# Crystals that contain palladium: formation energy and mean nearest-neighbour distance

Each row is one of 12 crystals that contain palladium. The formation energy and mean nearest-neighbour distance come from calculations with WC. The program was Quantum ESPRESSO 7.5.

| crystal | structure | formation energy (eV/atom) | mean nearest-neighbour distance (Å) |
|---|---|---|---|
| PdMoGe | P4/nmm | -0.128 | 2.569 |
| Au3Pd5 | I4/mmm | -0.066 | 2.796 |
| In2AuPd2 | P3m1 | -0.410 | 2.671 |
| TiPd3 | Cu3Au type | -0.677 | 2.742 |
| AlCuAgPd | F-43m | -0.341 | 2.637 |
| Ti3Pd | Pm-3n | -0.378 | 2.574 |
| CuPdO2 | R-3m | -0.457 | 1.959 |
| AgPd2Sn | P4/mmm | -0.347 | 2.793 |
| PdIrGe | P4/nmm | -0.247 | 2.415 |
| NbPd3 | I4/mmm | -0.466 | 2.750 |
| AuPd2Sn | P4/mmm | -0.361 | 2.800 |
| CoPdO2 | R-3m | -0.914 | 1.914 |

The mean nearest-neighbour distance says little about the formation energy here. The two do not follow each other in any clear way. The formation energy ranges from -0.914 eV/atom for CoPdO2 to -0.066 eV/atom for Au3Pd5.